I calculated the band gaps of 10 crystals that contain cadmium with PBE, using FLEUR MaX-R8.1, and collect the results in the table below. For the geometries, I used structures relaxed beforehand with a different method, PBEsol. Unlike the other columns, the mean atomic mass is not a result of the calculations but is fixed by the formula.

| crystal | structure | band gap (eV) | mean atomic mass (u) |
|---|---|---|---|
| MgCdPt4 | P-6 | 0.000 | 152.84 |
| CsCdBr3 | cubic perovskite | 0.826 | 97.01 |
| Cd5PbSe4S2 | Cm | 0.789 | 95.77 |
| BeCd2HgSe4 | Pmm2 | 0.500 | 93.79 |
| CdCo | WC type | 0.000 | 85.67 |
| Cd4TeS3 | P-4m2 | 0.600 | 84.18 |
| Ga2CdS4 | I-4 | 2.290 | 54.30 |
| CdSiCS | P3m1 | 0.681 | 46.14 |
| MgZn2CdO4 | I-42m | 0.909 | 41.43 |
| Mg2CdN2 | P-3m1 | 0.489 | 37.81 |

I find a mean band gap of 1.090 eV for the 4 crystals that contain sulfur, and of 0.454 eV for the rest. The mean atomic mass and the band gap show no consistent relation across these crystals.